# Sheets that contain indium and their mean nearest-neighbour distance and band gap

PBE+D3(BJ) calculations performed in GPAW 26.7.0 provide the mean nearest-neighbour distance and band gap of the 12 sheets that contain indium collected here.

```
crystal                        form  mean nearest-neighbour distance (Å)  band gap (eV)
Ga5InSe4S2             single layer                                2.433          2.032
AlGaIn2Se4             single layer                                2.524          1.792
GaIn3S4                    2 layers                                2.460          1.443
InBi2SbS6              single layer                                2.562          1.362
GaInSeS        parallel, Se over In                                2.508          1.259
GaInTeSe    turned 180°, Te over In                                2.643          1.093
AlInCdS4               single layer                                2.376          1.059
Ga5InTe5Se                 2 layers                                2.580          1.003
InBiPBr                single layer                                2.824          0.000
YInCl2         parallel, Cl over Cl                                2.744          0.000
GaIn2Te4               single layer                                2.772          0.000
InP                        4 layers                                2.678          0.000
```

The mean band gap is 1.436 eV for the 5 crystals that contain selenium and 0.552 eV for all other crystals in the table. A larger band gap is, for most entries, accompanied by a smaller mean nearest-neighbour distance. This does not apply to every pair. AlGaIn2Se4 has a larger band gap than AlInCdS4 (1.792 eV and 1.059 eV) and nevertheless a larger mean nearest-neighbour distance (2.524 Å and 2.376 Å).